The electron affinity, ionisation energy and band gap listed here for 12 films with (001) faces are calculated values (PBEsol, Quantum ESPRESSO).

<table>
<tr><th>crystal</th><th>crystal structure</th><th>film</th><th>electron affinity (eV)</th><th>ionisation energy (eV)</th><th>band gap (eV)</th></tr>
<tr><td>Sc2GaN3(001)</td><td>I4/mmm</td><td>6.6 Å</td><td>2.582</td><td>3.5</td><td>0.888</td></tr>
<tr><td>C(001)</td><td>Ia-3</td><td>6.7 Å, H-capped</td><td>1.009</td><td>3.6</td><td>2.583</td></tr>
<tr><td>Sn(001)</td><td>diamond</td><td>9.8 Å, H-capped</td><td>4.191</td><td>4.8</td><td>0.594</td></tr>
<tr><td>MnWO4(001)</td><td>P2/c</td><td>7.5 Å</td><td>4.508</td><td>5.2</td><td>0.738</td></tr>
<tr><td>AgCl(001)</td><td>–</td><td>11 Å, Ag at the surface</td><td>4.512</td><td>5.5</td><td>0.943</td></tr>
<tr><td>InS(001)</td><td>Pnnm</td><td>7.9 Å</td><td>4.313</td><td>5.6</td><td>1.246</td></tr>
<tr><td>Bi2O3(001)</td><td>Pccn</td><td>5.6 Å</td><td>4.963</td><td>6.5</td><td>1.548</td></tr>
<tr><td>MgGeO3(001)</td><td>C2/c</td><td>7.6 Å</td><td>4.846</td><td>6.6</td><td>1.785</td></tr>
<tr><td>NaBH4(001)</td><td>P4_2/nmc</td><td>11.6 Å</td><td>0.959</td><td>6.7</td><td>5.787</td></tr>
<tr><td>CaBr2(001)</td><td>Pnnm</td><td>8.6 Å</td><td>2.328</td><td>6.8</td><td>4.484</td></tr>
<tr><td>BiPO4(001)</td><td>Cmcm</td><td>14.4 Å</td><td>3.510</td><td>7.3</td><td>3.760</td></tr>
<tr><td>SiO2(001)</td><td>P4_12_12</td><td>10.6 Å</td><td>4.354</td><td>8.1</td><td>3.721</td></tr>
</table>

Sorting by ionisation energy roughly sorts by band gap as well, with larger band gaps mostly among crystals of higher ionisation energy. The tendency fails for AgCl(001) compared with C(001). Its ionisation energy is higher (5.5 eV against 3.6 eV), but its band gap is smaller (0.943 eV against 2.583 eV). The same deviation occurs for SiO2(001) and NaBH4(001). With 8.1 eV against 6.7 eV, SiO2(001) has the higher ionisation energy, yet its band gap of 3.721 eV is smaller than the 5.787 eV of NaBH4(001). With almost equal ionisation energies, 6.6 eV for MgGeO3(001) and 6.7 eV for NaBH4(001), the two crystals still differ clearly in band gap: 1.785 eV against 5.787 eV.